Band gaps across crystals of space group P3m1 that contain sulfur

The table below covers 10 crystals of space group P3m1 that contain sulfur. The band gaps in it were calculated with PBE, using Quantum ESPRESSO. The structures weren't relaxed again. They had been relaxed with PBEsol before. The mean atomic mass isn't something we calculated. It follows directly from the formula.

| crystal | band gap (eV) | mean atomic mass (u) |
|---|---|---|
| Mg2Cd4SeS5 | 1.04 | 61 |
| ZrMoCS | 0.00 | 58 |
| CuInS2 | 0.00 | 61 |
| NiCuSeS | 0.00 | 58 |
| Ba3SrTaNbS9 | 0.50 | 71 |
| Cd3SeS2 | 0.67 | 80 |
| Zn6CdHgS8 | 0.90 | 60 |
| Ni2SO | 0.00 | 41 |
| NaLiS2 | 1.19 | 24 |
| Cd4Pb2SeS5 | 1.00 | 92 |

Averaged over the 4 crystals that contain cadmium, the band gap is 0.90 eV, while the others come to 0.28 eV. So here the mean atomic mass doesn't follow the band gap in any obvious way.